Calculated values of the band gap and volume per atom are reported here for 7 crystals that contain chlorine. All calculations were carried out in VASP 6.6.1 at the r2SCAN+rVV10 level.

```
crystal          band gap (eV)  volume per atom (Å³)
KCl (rock salt)           5.81                 30.35
SrCl2 (R3m)               4.77                 30.82
YCuCl4 (I-4)              2.20                 21.89
HgGeCl4 (I-4)             1.97                 26.46
AgCl (Cmcm)               0.96                 19.82
YBeCl5 (P4/mmm)           2.46                 21.56
Cs2RbCl3 (R-3m)           4.54                 40.29
```

The largest volume per atom in the table is found for Cs2RbCl3 (40.29 Å³), the smallest for AgCl (19.82 Å³). Crystals with a larger volume per atom tend to have a larger band gap as well. This tendency is not followed by HgGeCl4 and YBeCl5. Although HgGeCl4 has the larger volume per atom (26.46 Å³, compared with 21.56 Å³ for YBeCl5), its band gap of 1.97 eV is smaller than the 2.46 eV of YBeCl5.